# Table of distance to the site's neighbours, substitution energy and change in volume per atom for scandium-doped crystals that contain selenium

We calculated distance to the site's neighbours, substitution energy and change in volume per atom for 7 scandium-doped crystals that contain selenium. The method was PBE+D3(BJ). The program was GPAW 26.7.0. The results are listed below.

\begin{tabular}{lrrrrr}
\hline
crystal & crystal structure & defect & mean distance to neighbours (Å) & substitution energy (eV) & change in volume (\%) \\
\hline
VMoSeS3 & P3m1 & Sc-doped, cell of 24 atoms & 2.534 & -0.254 & 2.34 \\
TaNbSe2S2 & P-6m2 & Sc-doped, cell of 24 atoms & 2.555 & -0.435 & 1.53 \\
Nb4TeSe7 & P3m1 & Sc-doped, cell of 36 atoms & 2.675 & -0.566 & 1.09 \\
W2Mo2Se5S3 & P3m1 & Sc-doped, cell of 36 atoms & 2.596 & -0.170 & 1.33 \\
WMoSe4 & P-3m1 & Sc-doped, cell of 36 atoms & 2.616 & -0.498 & 1.38 \\
WMo3Se8 & P-6m2 & Sc-doped, cell of 36 atoms & 2.618 & -0.097 & 1.21 \\
WTeSe & P3m1 & Sc-doped, cell of 36 atoms & 2.665 & -1.266 & 1.53 \\
\hline
\end{tabular}

The change in volume per atom ranges from 1.09 % for Sc-doped Nb4TeSe7 to 2.34 % for Sc-doped VMoSeS3. The changes in volume per atom mostly run against the distances to the site's neighbours. A crystal with a larger distance to the site's neighbours usually has a smaller change in volume per atom. Compare Sc-doped WTeSe with Sc-doped W2Mo2Se5S3. The distance to the site's neighbours of Sc-doped WTeSe, 2.665 Å, is larger than the 2.596 Å of Sc-doped W2Mo2Se5S3. The change in volume per atom of Sc-doped WTeSe, 1.53 %, is larger than the 1.33 % of Sc-doped W2Mo2Se5S3. This goes against the tendency. The 3 crystals that contain sulfur have a mean change in volume per atom of 1.73 %. The others have a mean of 1.30 %. The defects here are neutral. Atoms are exchanged with the pure elements in computing their energies.